Computed minimum direct gap and formation energy of crystals of space group C2/m that contain oxygen

For 10 crystals of space group C2/m that contain oxygen we calculated the minimum direct gap and formation energy with PBE in Quantum ESPRESSO 7.5, and the results are gathered in the table below.

```
crystal,minimum direct gap (eV),formation energy (eV/atom)
LuYSi2O7,4.93,-3.24
Mg2Al3GaO8,3.82,-2.69
Ba2LaTaO6,3.71,-3.09
YGaO3,2.89,-2.70
Sr4ScNbO8,2.40,-3.00
ScAlCu2O4,1.95,-2.16
TiGe3O8,1.95,-1.93
NaBiO2,1.64,-1.25
SnPbO3,1.61,-1.38
In4GeO8,1.12,-1.43
```

There is a general tendency for the minimum direct gap to be smaller in crystals whose formation energy is higher, with some exceptions. One exception to this is Mg2Al3GaO8, which has a higher formation energy than Sr4ScNbO8 (-2.69 eV/atom against -3.00 eV/atom), yet its minimum direct gap of 3.82 eV is larger than the 2.40 eV of Sr4ScNbO8.